Maximum shift of a host atom, outward shift of the neighbours, density of states near the Fermi level and defect formation energy computed for a set of point defects in crystals that contain tantalum

Using PBEsol in VASP 6.6.1, we computed the maximum shift of a host atom, outward shift of the neighbours, density of states near the Fermi level and defect formation energy of 10 point defects in crystals that contain tantalum. The table summarizes these results.

```
crystal	crystal structure	defect	max. shift of a host atom (Å)	mean outward shift of neighbours (Å)	DOS within 0.4 eV of the Fermi level (states/eV per atom)	defect formation energy (eV)
TaCo3	Cu3Au type	Ta vacancy, cell of 31 atoms	0.102	-0.1	1.1	3.62
ZrTaC2	P4/mmm	Ta-on-Zr antisite, cell of 32 atoms	0.046	0.0	0.3	0.46
Ta3WMo3	R3m	Ta vacancy (site 3 of 3), cell of 27 atoms	0.058	0.0	0.7	4.83
TaNb3N4	P-6m2	Ta-on-Nb antisite (site 2 of 2), cell of 32 atoms	0.011	0.0	0.2	0.17
TaNbCN	P3m1	C-on-N antisite, cell of 36 atoms	0.908	0.0	0.4	1.48
TaNbC2	P2/m	Nb vacancy (site 2 of 2), cell of 23 atoms	0.070	0.0	0.3	4.86
Ba2TiTaO6	P4/mmm	O vacancy (next to 1 Ta and 1 Ti), cell of 29 atoms	0.039	0.0	0.3	6.49
Zr3TaC4	R-3m	Zr-on-Ta antisite, cell of 32 atoms	0.049	0.0	0.2	-0.51
TaVN	P4/nmm	Ta vacancy, cell of 23 atoms	0.150	0.1	0.6	2.97
TaC	NiAs type	C vacancy, cell of 35 atoms	0.077	0.1	0.5	1.28
```

Crystals with a higher density of states near the Fermi level tend to have a larger maximum shift of a host atom. The trend is not strict. An exception appears for the Ta vacancy in Ta3WMo3 and the C-on-N antisite in TaNbCN. Their densities of states near the Fermi level are 0.7 states/eV per atom and 0.4 states/eV per atom, so the density of states near the Fermi level of the Ta vacancy in Ta3WMo3 is higher. Their maximum shifts of a host atom are 0.058 Å and 0.908 Å, so the maximum shift of a host atom of the Ta vacancy in Ta3WMo3 is smaller. The O vacancy in Ba2TiTaO6 and the Zr-on-Ta antisite in Zr3TaC4 form one more exception. The higher density of states near the Fermi level belongs to the O vacancy in Ba2TiTaO6 (0.3 states/eV per atom, compared with 0.2 states/eV per atom for the Zr-on-Ta antisite in Zr3TaC4). The maximum shift of a host atom of the O vacancy in Ba2TiTaO6, at 0.039 Å, is smaller than the 0.049 Å found for the Zr-on-Ta antisite in Zr3TaC4. For the 3 crystals that contain nitrogen, the maximum shift of a host atom averages 0.356 Å. For the others, it averages 0.063 Å. The maximum shift of a host atom spans from 0.011 Å for the Ta-on-Nb antisite in TaNb3N4 to 0.908 Å for the C-on-N antisite in TaNbCN.

The defects are neutral. Their energies refer to atoms exchanged with the pure elements.